Crystals that contain cadmium: band gap and density

Using CP2K 2026.2 and the PBE+D4 method, we computed the band gap and density for 11 crystals that contain cadmium, and the table gathers them in one place. One column is different in kind: the mean atomic mass is simply worked out from the formula of each crystal.

```
crystal           band gap (eV)  mean atomic mass (u)  density (g/cm³)
Zn4CdTe5 (I-4m2)            1.1                101.19             5.63
Ga2CdTe4 (I-4)              1.1                108.89             5.71
ZnCdSe2 (R3m)               0.7                 83.93             5.39
Cd3HgS4 (Pm)                0.6                 83.26             5.37
Cd3HgTe4 (Pm)               0.3                131.03             6.16
CdHgS2 (P-4m2)              0.3                 94.28             6.09
Zn2CdO3 (I-4m2)             0.2                 48.53             5.98
ZnCdO2 (P4/mmm)             0.0                 52.45             7.34
In2Cd (I4/mmm)              0.0                114.02             7.47
CdHg2 (I4/mmm)              0.0                171.20            12.20
CdO (rock salt)             0.0                 64.20             7.99
```

There is a general tendency in the table for a higher density to go along with a smaller band gap. Compare Ga2CdTe4 and Cd3HgS4: the density is higher for Ga2CdTe4 (5.71 g/cm³, against 5.37 g/cm³), while the band gap is larger (1.1 eV, against 0.6 eV). No crystal here exceeds CdHg2 in density, which reaches 12.20 g/cm³, and none falls below Cd3HgS4, at 5.37 g/cm³.